The table lists the transverse speed of sound and longitudinal speed of sound of 17 crystals that contain silicon, calculated with MACE-MPA-0 in MACE 0.3.16.

```
crystal                transverse speed of sound (km/s)  longitudinal speed of sound (km/s)
Ni3Pt5Si8Ge8 (I4/mmm)                              1.92                                4.63
Pt2SiGe (P2_1/c)                                   2.01                                4.28
PtIrSi (half-Heusler)                              2.38                                4.79
Ni3PtSiGe3 (Pm)                                    2.41                                4.73
NiPd2PtSi4 (Pm)                                    2.78                                5.36
HfCoSi (half-Heusler)                              2.80                                5.52
CoSi (CsCl type)                                   3.04                                7.09
Hf4TiSi2SnO16 (P-4m2)                              3.06                                6.47
FeCo2Si (Heusler)                                  3.31                                6.74
Ni7PdSi8 (Cm)                                      3.37                                6.41
Si3Sn2C5 (R3m)                                     3.49                                6.12
HfTiSiGeO8 (I-4m2)                                 3.49                                7.22
Si7Ge3 (R3m)                                       3.80                                6.69
LuScSi2O7 (C2)                                     3.83                                7.18
CdSiO3 (R-3c)                                      4.03                                7.42
Mg4SiGeO8 (P3m1)                                   4.06                                7.26
Si7Ge (P-43m)                                      4.20                                7.39
```

Of all the entries, Si7Ge has the highest transverse speed of sound, at 4.20 km/s. The lowest is that of Ni3Pt5Si8Ge8, at 1.92 km/s. On the whole, the transverse speed of sound is higher where the longitudinal speed of sound is higher.

The tendency does not hold for CoSi and Si3Sn2C5. Although CoSi has the higher longitudinal speed of sound of the two (7.09 km/s, 6.12 km/s), its transverse speed of sound of 3.04 km/s is lower than the 3.49 km/s of Si3Sn2C5. The 5 crystals that contain platinum have a mean transverse speed of sound of 2.30 km/s. The others average 3.54 km/s.